# Density and mean nearest-neighbour distance for a set of crystals that contain molybdenum

The table below lists the density and mean nearest-neighbour distance of 12 crystals that contain molybdenum, as calculated with PET-OMAD-S in UPET. The mean atomic mass given in the table is not a result of the calculations but follows directly from the formula.

| crystal | density (g/cm³) | mean atomic mass (u) | mean nearest-neighbour distance (Å) |
|---|---|---|---|
| Nb3WMo3 (R3m) | 10.6 | 107 | 2.68 |
| AgMo3 (P2/m) | 10.6 | 99 | 2.63 |
| RuMo (R-3m) | 11.4 | 99 | 2.72 |
| MoSe3 (Imma) | 6.3 | 83 | 2.46 |
| WMoN2 (P-6m2) | 12.9 | 77 | 2.16 |
| Zr2WMoN4 (Cm) | 9.8 | 65 | 2.19 |
| MoN (NiAs type) | 9.3 | 55 | 2.16 |
| HfTiMo2Si8 (Pm) | 6.2 | 54 | 2.50 |
| BaSrMo2O8 (I-4) | 4.9 | 45 | 1.92 |
| MgMoN2 (P3m1) | 6.3 | 37 | 2.11 |
| K2MoO4 (C2/m) | 3.1 | 34 | 2.03 |
| Al12Mo (Im-3) | 3.3 | 32 | 2.71 |

The density ranges from 3.1 g/cm³ for K2MoO4 to 12.9 g/cm³ for WMoN2. A higher density is, for the most part, accompanied by a higher mean atomic mass. WMoN2 departs from this tendency. Its density is higher than that of Nb3WMo3 (12.9 g/cm³ against 10.6 g/cm³), yet its mean atomic mass is lower (77 u against 107 u). It may appear surprising that Nb3WMo3 is less dense than WMoN2 while having heavier atoms. The explanation lies in the volume per atom, which is 16.747 Å³ for Nb3WMo3 and 9.885 Å³ for WMoN2. As density is mass over volume per atom, this difference fully accounts for the result. A similar exception is presented by Zr2WMoN4 and MoSe3. Of the two, Zr2WMoN4 has the higher density (9.8 g/cm³ and 6.3 g/cm³, respectively), while its mean atomic mass of 65 u is nonetheless lower than the value of 83 u obtained for MoSe3. MoSe3 has the heavier atoms yet the lower density. This is explained by its volume per atom, 21.895 Å³ as opposed to 10.938 Å³ for Zr2WMoN4, since density is simply the mean atomic mass over the volume per atom. A mean density of 11.1 g/cm³ is found for the 3 crystals that contain tungsten, as against 6.8 g/cm³ for the rest of the table.